## Electron affinity, band gap and ionisation energy of films with (11-20) faces

We calculated the electron affinity, band gap and ionisation energy of 12 films with (11-20) faces with PBEsol, using SIESTA 5.4.2, and collected the results in the table. The crystal structures were relaxed beforehand with another method, PBE.

| crystal | crystal structure | film | electron affinity (eV) | band gap (eV) | ionisation energy (eV) |
|---|---|---|---|---|---|
| HgSnPN(11-20) | P3m1 | 7.9 Å | 4.33 | 0.708 | 5.0 |
| Mg4TeSe3(11-20) | R3m | 10.8 Å | 3.37 | 2.223 | 5.6 |
| BeTe(11-20) | wurtzite | 8.0 Å | 3.17 | 2.517 | 5.7 |
| MgSiO3(11-20) | R3c | 4.9 Å | 3.02 | 3.216 | 6.2 |
| BN(11-20) | wurtzite | 6.4 Å | 3.00 | 3.542 | 6.5 |
| Ga4InSb5(11-20) | R3m | 4.5 Å | 3.73 | 1.059 | 4.8 |
| Al3B2As3P2(11-20) | R3m | 7.5 Å | 4.40 | 0.812 | 5.2 |
| Si2Ge(11-20) | P3m1 | 7.9 Å, H-capped | 3.39 | 1.199 | 4.6 |
| Ge(11-20) | R-3 | 7.5 Å, H-capped | 3.60 | 1.013 | 4.6 |
| MgTiO3(11-20) | R-3 | 5.1 Å | 3.53 | 3.127 | 6.7 |
| Mg2SeS(11-20) | P3m1 | 6.2 Å | 2.94 | 2.900 | 5.8 |
| ScZnInO4(11-20) | R3m | 3.4 Å | 3.56 | 2.355 | 5.9 |

As a rule, the larger the band gap, the smaller the electron affinity, though not without exceptions. Mg2SeS(11-20) and MgSiO3(11-20) break the rule: MgSiO3(11-20) has a larger band gap (3.216 eV against 2.900 eV) and still a larger electron affinity (3.02 eV against 2.94 eV). Start with the extremes: the electron affinity is largest for Al3B2As3P2(11-20), at 4.40 eV, and smallest for Mg2SeS(11-20), at 2.94 eV.